Calculated values of the band gap and bulk modulus are reported here for 12 crystals that contain gallium. All calculations were carried out in GPAW at the PBE+D3 level.

```
crystal             band gap (eV)  bulk modulus (GPa)
Al2GaP3 (Imm2)              1.639               84.63
GaP (zinc blende)           1.613               82.41
Al2GaAsP2 (Imm2)            1.466               79.38
Al2GaAs3 (Imm2)             1.329               69.44
GaP (R-3m)                  0.785               76.72
Ga4Te3S (P3m1)              0.487               26.43
GaAs (zinc blende)          0.290               66.55
GaAs (wurtzite)             0.289               66.51
AlGaSbAs (P3m1)             0.000               56.96
GaSb (wurtzite)             0.000               49.20
GaAs (NiAs type)            0.000               74.91
Ga3InAs4 (P-43m)            0.000               57.09
```

A tendency is seen for the band gap to rise with the bulk modulus: a higher bulk modulus mostly goes with a larger band gap. One exception is given by GaAs (NiAs type), whose bulk modulus (74.91 GPa) is higher than that of Ga4Te3S (26.43 GPa) while its band gap (0.000 eV) is smaller than that of Ga4Te3S (0.487 eV).

The bulk modulus ranges from 26.43 GPa for Ga4Te3S to 84.63 GPa for Al2GaP3. The 4 crystals that contain phosphorus have a mean bulk modulus of 80.78 GPa. For the others, the mean is 58.39 GPa.